### Volume per atom, estimated Vickers hardness, minimum direct gap and density for crystals of three elements: calculated values

The following table holds calculated values of the volume per atom, estimated Vickers hardness, minimum direct gap and density for 10 crystals of three elements. The calculations were done with PBE+D4 in CP2K.

| crystal | structure | volume per atom (Å³) | estimated Vickers hardness (GPa) | minimum direct gap (eV) | density (g/cm³) |
|---|---|---|---|---|---|
| GaBP2 | R3m | 15.605 | 12.6 | 1.23 | 3.790 |
| GaInN2 | P3m1 | 13.694 | 10.4 | 0.26 | 6.444 |
| Al2PN | Pmc2_1 | 14.624 | 10.2 | 0.75 | 2.809 |
| Al3AsP2 | Imm2 | 21.102 | 7.0 | 1.60 | 2.857 |
| Al3AsP2 | I-4m2 | 21.106 | 7.0 | 1.90 | 2.856 |
| Al2AsP | R3m | 21.499 | 6.8 | 2.25 | 3.087 |
| Al2SbP | P-4m2 | 24.391 | 5.7 | 0.63 | 3.518 |
| Al3SbAs2 | I-4m2 | 24.825 | 5.5 | 1.20 | 3.930 |
| In3AsP2 | Imm2 | 26.735 | 4.4 | 0.18 | 4.983 |
| In3AsP2 | I-4m2 | 26.744 | 4.4 | 0.19 | 4.981 |

A tendency can be seen for the estimated Vickers hardness to be lower where the volume per atom is larger. This does not hold for GaBP2 and GaInN2. The volume per atom of GaBP2 is larger (15.605 Å³ against 13.694 Å³), but its estimated Vickers hardness is higher, at 12.6 GPa against 10.4 GPa. For the 6 crystals that contain arsenic, the mean estimated Vickers hardness is 5.8 GPa. For the remaining ones, it is 9.7 GPa.